# Table of band gap and energy above the bulk for sheets that contain oxygen

This table gives calculated values of the band gap and energy above the bulk for 7 sheets that contain oxygen. All values come from rVV10 calculations run in Quantum ESPRESSO.

| crystal | form | band gap (eV) | energy above the bulk (J/m²) |
|---|---|---|---|
| Ti2PbBiO6 | single layer | 0.0 | 0.669 |
| SnPb3O4 | single layer | 2.3 | 0.489 |
| SnPb5O6 | single layer | 2.2 | 0.473 |
| SnO | 3 layers | 1.8 | 0.426 |
| PbO | 4 layers | 1.4 | 0.494 |
| SnPbO2 | single layer | 2.3 | 0.484 |
| CuSnO2 | 2 layers | 0.0 | 0.431 |

The band gap does not follow the energy above the bulk in any clear way here.